### Calculated minimum direct gap, electron affinity and ionisation energy in films with (11-20) faces that contain nitrogen

Calculated minimum direct gap, electron affinity and ionisation energy are given here for 6 films with (11-20) faces that contain nitrogen. The method is PW91, and the program is GPAW 26.7.0. Relaxation of the structures was done separately, with PBEsol.

| crystal | crystal structure | film | minimum direct gap (eV) | electron affinity (eV) | ionisation energy (eV) |
|---|---|---|---|---|---|
| InN(11-20) | wurtzite | 7.1 Å | 0.7 | 4.8 | 5.4 |
| Ga2PN(11-20) | P3m1 | 7.0 Å | 1.2 | 4.2 | 5.4 |
| Sc5Al3In2N10(11-20) | – | 8 Å, In at the surface | 0.5 | 3.4 | 3.7 |
| MgZnNF(11-20) | P-6m2 | 5.3 Å | 1.5 | 3.3 | 4.6 |
| ScGaN2(11-20) | P3m1 | 6.7 Å | 2.1 | 2.5 | 4.5 |
| AlBN2(11-20) | P3m1 | 8.6 Å | 2.8 | 2.4 | 5.2 |

Of the crystals in the table, AlBN2(11-20) has the largest minimum direct gap, at 2.8 eV. The smallest minimum direct gap belongs to Sc5Al3In2N10(11-20), at 0.5 eV. Where the electron affinity is larger, the minimum direct gap is usually smaller. The tendency fails for InN(11-20) and Sc5Al3In2N10(11-20). The electron affinity is 4.8 eV for InN(11-20) and 3.4 eV for Sc5Al3In2N10(11-20). The minimum direct gap is 0.7 eV for InN(11-20) and 0.5 eV for Sc5Al3In2N10(11-20), so that of InN(11-20) is larger.